**Table of crystals that contain titanium with their mean nearest-neighbour distance, density and formation energy**

Calculations with TPSS, run in VASP, provide the mean nearest-neighbour distance, density and formation energy of the 8 crystals that contain titanium in the table below.

```
crystal              mean nearest-neighbour distance (Å)  density (g/cm³)  formation energy (eV/atom)
TiTaNbN3 (P3m1)                                    2.164            9.609                     −1.2297
TiIn (Pmma)                                        2.892            7.141                     −0.1323
TiAl (Pmma)                                        2.783            3.912                     −0.3774
Sr3Ti2SnO9 (P4/mmm)                                2.134            5.426                     −2.9007
Ti2RuMo2 (I4/mmm)                                  2.663            8.550                     −0.4219
TiIrSi2 (Pmc2_1)                                   2.409            8.763                     −0.5683
Ti3VSi4 (Pmmm)                                     2.564            4.603                     −0.5296
BaCaTi2O6 (Amm2)                                   2.062            4.978                     −3.1851
```

Sorted by formation energy, the crystals stand in exactly the same order as sorted by mean nearest-neighbour distance. Of all entries, TiIn has the largest mean nearest-neighbour distance, at 2.892 Å, and BaCaTi2O6 the smallest mean nearest-neighbour distance, at 2.062 Å.